Using LDA (VWN) calculations run in FLEUR, the minimum direct gaps were determined for 10 crystals that contain selenium. The results are shown below. The geometries were taken from an earlier relaxation with LDA. Unlike the other columns, the mean atomic mass does not come from the calculations. It is fixed by the formula of each crystal.

| crystal | structure | mean atomic mass (u) | minimum direct gap (eV) |
|---|---|---|---|
| MgSe | zinc blende | 52 | 2.5 |
| Mg3ZnSe4 | P3m1 | 57 | 1.8 |
| CaSe | rock salt | 60 | 2.7 |
| MgZn2Se3 | P3m1 | 65 | 1.4 |
| MgZn2Se3 | Imm2 | 65 | 1.6 |
| ZnSe | zinc blende | 72 | 1.3 |
| CdSe | zinc blende | 96 | 0.4 |
| ZnCdTeSe | Pmm2 | 96 | 0.5 |
| AlTlSe2 | I4/mcm | 97 | 0.2 |
| InTlSe2 | I4/mcm | 119 | 0.2 |

The 4 crystals that contain magnesium have a mean minimum direct gap of 1.8 eV, while the mean for the remaining crystals is 0.9 eV. On the whole, the minimum direct gap runs against the mean atomic mass, with crystals of higher mean atomic mass mostly showing a smaller minimum direct gap. A counterexample is provided by CaSe, whose mean atomic mass of 60 u is higher than the 52 u of MgSe, while its minimum direct gap of 2.7 eV is larger than that of MgSe, which is 2.5 eV.